In the table, calculated values of the density, elastic constant C12 and shear modulus are given for 12 crystals of four elements. The calculations were performed with UPET 0.3.1 at the PET-OMat-S level.

```json
[
  {"crystal": "TaAlW5Mo", "structure": "R3m", "density (g/cm³)": 15.673, "C12 (GPa)": 189.7, "shear modulus (GPa)": 90.7},
  {"crystal": "Mn2CoNi12Pd", "structure": "I4/mmm", "density (g/cm³)": 8.947, "C12 (GPa)": 77.3, "shear modulus (GPa)": 86.0},
  {"crystal": "NdFeCuSi3", "structure": "P-6m2", "density (g/cm³)": 6.403, "C12 (GPa)": 88.7, "shear modulus (GPa)": 64.4},
  {"crystal": "Cr4GaSiC2", "structure": "P-6m2", "density (g/cm³)": 6.293, "C12 (GPa)": 98.9, "shear modulus (GPa)": 106.9},
  {"crystal": "CoCu2SiTe4", "structure": "I-42m", "density (g/cm³)": 5.716, "C12 (GPa)": 42.3, "shear modulus (GPa)": 17.8},
  {"crystal": "YAl3NiPd", "structure": "P6_3/mmc", "density (g/cm³)": 5.495, "C12 (GPa)": 60.0, "shear modulus (GPa)": 63.1},
  {"crystal": "GaIn7Sb7As", "structure": "R3m", "density (g/cm³)": 5.356, "C12 (GPa)": 28.5, "shear modulus (GPa)": 17.1},
  {"crystal": "GaInSbP", "structure": "R3m", "density (g/cm³)": 4.947, "C12 (GPa)": 32.3, "shear modulus (GPa)": 29.2},
  {"crystal": "CaMnCoP2", "structure": "I-4m2", "density (g/cm³)": 4.856, "C12 (GPa)": 58.7, "shear modulus (GPa)": 70.8},
  {"crystal": "AlCuBrN", "structure": "R3m", "density (g/cm³)": 4.452, "C12 (GPa)": 51.1, "shear modulus (GPa)": 18.0},
  {"crystal": "AlB2AsP2", "structure": "I-4m2", "density (g/cm³)": 3.351, "C12 (GPa)": 36.8, "shear modulus (GPa)": 81.8},
  {"crystal": "Na6InAuS4", "structure": "R-3", "density (g/cm³)": 3.113, "C12 (GPa)": 15.2, "shear modulus (GPa)": 6.8}
]
```

Of all entries, TaAlW5Mo has the highest density and Na6InAuS4 the lowest, with 15.673 g/cm³ and 3.113 g/cm³ respectively. A higher elastic constant C12 is, in most cases, accompanied by a higher density. AlCuBrN goes against this: its elastic constant C12 is higher than that of GaIn7Sb7As (51.1 GPa against 28.5 GPa), yet its density is lower (4.452 g/cm³ against 5.356 g/cm³). It should be kept in mind that the synthesis of all these crystals is not demonstrated by such calculations, and some are known only on paper.